For this exercise we took 6 crystals of three elements and calculated their minimum direct gaps with G0W0@PBEsol, using VASP. The results are in the table. Before these calculations, the crystal structures had been relaxed with HSE06+D3. The mean atomic mass in the table was not a result of the calculations. It followed directly from the chemical formula.

| crystal | mean atomic mass (u) | minimum direct gap (eV) |
|---|---|---|
| NbAlF8 (Amm2) | 27.19 | 9.68 |
| ScNbF8 (Amm2) | 28.98 | 8.18 |
| NbInF8 (Amm2) | 35.97 | 7.35 |
| Mg2Al2Se5 (P-3m1) | 55.27 | 2.52 |
| NbGaF8 (Cmmm) | 31.46 | 7.81 |
| Mo2SeS3 (Pm) | 61.18 | 1.85 |

Of all the crystals, NbAlF8 had the largest minimum direct gap (9.68 eV), while Mo2SeS3 had the smallest (1.85 eV). Here the minimum direct gap and the mean atomic mass gave opposite rankings. The crystal first in one order was last in the other, and so on down the list.